Calculated mean nearest-neighbour distance and work function of films with (11-20) faces

For 13 films with (11-20) faces I computed the mean nearest-neighbour distance and work function with PBE. The calculations were carried out in VASP 6.6.1, and the table summarizes the results.

```json
[
  {"crystal": "Zr(11-20)", "crystal structure": "hcp", "film": "8.1 Å", "mean nearest-neighbour distance (Å)": 3.0450, "work function (eV)": 3.11},
  {"crystal": "AgW2(11-20)", "crystal structure": "CdI2 type", "film": "6.9 Å", "mean nearest-neighbour distance (Å)": 2.6507, "work function (eV)": 4.84},
  {"crystal": "Pt(11-20)", "crystal structure": "hcp", "film": "8.3 Å", "mean nearest-neighbour distance (Å)": 2.6334, "work function (eV)": 5.29},
  {"crystal": "CaAl2Si2(11-20)", "crystal structure": "P-3m1", "film": "6.2 Å", "mean nearest-neighbour distance (Å)": 2.5917, "work function (eV)": 4.13},
  {"crystal": "CoAg(11-20)", "crystal structure": "R-3m", "film": "4.1 Å", "mean nearest-neighbour distance (Å)": 2.4999, "work function (eV)": 4.35},
  {"crystal": "Ni2SbTe2(11-20)", "crystal structure": "P6_3/mmc", "film": "3.9 Å", "mean nearest-neighbour distance (Å)": 2.4674, "work function (eV)": 4.35},
  {"crystal": "MoP(11-20)", "crystal structure": "WC type", "film": "8.1 Å", "mean nearest-neighbour distance (Å)": 2.4203, "work function (eV)": 4.55},
  {"crystal": "Ni4As2ICl(11-20)", "crystal structure": "–", "film": "8 Å, Cl at the surface", "mean nearest-neighbour distance (Å)": 2.3389, "work function (eV)": 5.23},
  {"crystal": "NiAs(11-20)", "crystal structure": "NiAs type", "film": "3.6 Å", "mean nearest-neighbour distance (Å)": 2.3299, "work function (eV)": 4.62},
  {"crystal": "Mo3P2C(11-20)", "crystal structure": "–", "film": "10 Å, C at the surface", "mean nearest-neighbour distance (Å)": 2.2846, "work function (eV)": 4.07},
  {"crystal": "Be(11-20)", "crystal structure": "hcp", "film": "10.2 Å", "mean nearest-neighbour distance (Å)": 2.1681, "work function (eV)": 4.00},
  {"crystal": "MgPtO2(11-20)", "crystal structure": "R-3m", "film": "5.9 Å", "mean nearest-neighbour distance (Å)": 1.9500, "work function (eV)": 4.68},
  {"crystal": "VB2(11-20)", "crystal structure": "P6/mmm", "film": "9.0 Å", "mean nearest-neighbour distance (Å)": 1.9015, "work function (eV)": 5.19}
]
```

I find the largest work function for Pt(11-20) (5.29 eV) and the smallest work function for Zr(11-20) (3.11 eV). Across this set, the work function does not follow the mean nearest-neighbour distance in any clear way. With mean nearest-neighbour distances of 2.6334 Å and 2.5917 Å, Pt(11-20) and CaAl2Si2(11-20) are almost alike in this respect. Their work functions, however, are distinctly different: 5.29 eV and 4.13 eV.